# Table of volume per atom and minimum optical phonon frequency for crystals that contain oxygen

For 16 crystals that contain oxygen, I calculated the volume per atom and minimum optical phonon frequency with PET-OMAD-S in UPET, and the results are in the table below.

| crystal | structure | volume per atom (Å³) | min. optical phonon at Γ (cm⁻¹) |
|---|---|---|---|
| LiV2HO6 | R3 | 8.5 | -1435 |
| MgZnO2 | R-3m | 9.5 | 174 |
| MoGeO4 | I-4m2 | 11.8 | 162 |
| Li2O | Pn-3m | 11.8 | -85 |
| MgZnO2 | P-4m2 | 11.9 | 175 |
| CaZnW2O8 | P2 | 11.9 | 65 |
| LaGaO3 | R-3c | 11.9 | 93 |
| VBi2PO8 | I-4 | 12.2 | 75 |
| SrHfO3 | P4/mbm | 13.5 | 35 |
| HfMoN2O2 | C2/m | 13.7 | -117 |
| TaNbO5 | Pm | 13.8 | -152 |
| WGeO4 | I-4m2 | 13.8 | 21 |
| LiTaO3 | Cmcm | 13.9 | 81 |
| BaCdWMoO8 | I-4 | 14.3 | 47 |
| KBiO3 | cubic perovskite | 14.9 | 94 |
| Ba3PbO | Pm-3m | 32.0 | 35 |

Between the volume per atom and the minimum optical phonon frequency there is no clear connection in these results. In terms of volume per atom, the range runs from 8.5 Å³ for LiV2HO6 up to 32.0 Å³ for Ba3PbO.

Any negative entries among the phonon frequencies are how imaginary frequencies are listed. Where they appear, the structure is not stable in this form. Keep in mind that some of these crystals exist only on paper, and the calculations say nothing about whether each one can be made.